Minimum optical phonon frequency, formation energy, maximum zone-centre phonon frequency without LO shift and mean nearest-neighbour distance for a set of crystals that contain nitrogen

The values in the table below are the minimum optical phonon frequency, formation energy, maximum zone-centre phonon frequency without LO shift and mean nearest-neighbour distance of 11 crystals that contain nitrogen, calculated with LDA using CP2K 2026.2.

| crystal | structure | min. optical phonon at Γ (cm⁻¹) | formation energy (eV/atom) | max. phonon at Γ, no LO shift (cm⁻¹) | mean nearest-neighbour distance (Å) |
|---|---|---|---|---|---|
| BN | R3m | 750.3 | −1.574 | 1395 | 1.44 |
| TiAl3N4 | P-43m | 228.9 | −1.596 | 718 | 1.90 |
| Sc2InN3 | I4/mmm | 132.0 | −1.567 | 589 | 2.19 |
| GaInN2 | P3m1 | 105.9 | −0.429 | 663 | 1.98 |
| AlInSbN | R3m | 67.1 | −0.136 | 673 | 2.13 |
| YScN2 | I4_1/amd | 40.7 | −2.219 | 493 | 2.25 |
| AlIn2AsN2 | P3m1 | 28.4 | −0.269 | 612 | 2.11 |
| B2SbN3 | P6_3/mcm | −134.8 | −0.542 | 1198 | 1.56 |
| YAlN2 | P4/mmm | −309.4 | −1.437 | 630 | 2.26 |
| Al2PN | P-6m2 | −315.4 | −0.097 | 724 | 2.09 |
| AlP3N4 | Pmm2 | −403.3 | −0.065 | 950 | 1.72 |

Of all the crystals in the table, AlP3N4 has the highest formation energy, at −0.065 eV/atom, while YScN2 has the lowest, at −2.219 eV/atom. The minimum optical phonon frequency tends to move opposite to the formation energy, in the sense that crystals whose formation energy is higher mostly have a lower minimum optical phonon frequency. AlInSbN and YAlN2 go against the trend. With a formation energy of −0.136 eV/atom, AlInSbN lies above YAlN2 at −1.437 eV/atom, while its minimum optical phonon frequency is higher, at 67.1 cm⁻¹ against −309.4 cm⁻¹. Sc2InN3 is likewise out of line when set next to YScN2. It has the higher formation energy of the two (−1.567 eV/atom, against −2.219 eV/atom for YScN2), while its minimum optical phonon frequency of 132.0 cm⁻¹ is higher than the 40.7 cm⁻¹ found for YScN2. When you go through the phonon frequencies in the table, keep in mind that a negative number marks an imaginary mode, which means this form of the structure is not stable.